### Maximum shift of a host atom, outward shift of the neighbours and defect formation energy for a set of boron vacancies

We ran PET-MAD-S 1.6 calculations in UPET 0.3.1 for 7 boron vacancies and report their maximum shift of a host atom, outward shift of the neighbours and defect formation energy in the following table.

| crystal | crystal structure | defect | max. shift of a host atom (Å) | mean outward shift of neighbours (Å) | defect formation energy (eV) |
|---|---|---|---|---|---|
| TiB2 | P6/mmm | B vacancy, cell of 23 atoms | 0.045 | 0.045 | 2.85 |
| Mg2AlB6 | P6/mmm | B vacancy (site 1 of 2), cell of 35 atoms | 0.108 | 0.108 | 2.54 |
| YRu3B2 | P6/mmm | B vacancy, cell of 35 atoms | 0.174 | 0.046 | 2.23 |
| B2PN | R3m | B vacancy (next to 3 N and 1 P), cell of 27 atoms | 0.404 | 0.240 | 1.20 |
| Ni2B | I4/mcm | B vacancy, cell of 23 atoms | 0.039 | -0.002 | 1.19 |
| LaB5C | P4mm | B vacancy (1-fold site), cell of 55 atoms | 0.264 | 0.101 | 0.81 |
| TaWB2 | R-3m | B vacancy, cell of 27 atoms | 0.057 | 0.037 | 0.53 |

The outward shift of the neighbours ranges from -0.002 Å for the B vacancy in Ni2B to 0.240 Å for the B vacancy in B2PN. The outward shift of the neighbours and the maximum shift of a host atom broadly follow each other in this table: where one is larger, the other is mostly larger. An example that does not fit is the B vacancy in TiB2, whose outward shift of the neighbours (0.045 Å) is larger than that of the B vacancy in TaWB2 (0.037 Å), although its maximum shift of a host atom (0.045 Å) is smaller than that of the B vacancy in TaWB2 (0.057 Å). Keep in mind that these are neutral defects, and that their energies assume atoms are exchanged with the pure elements.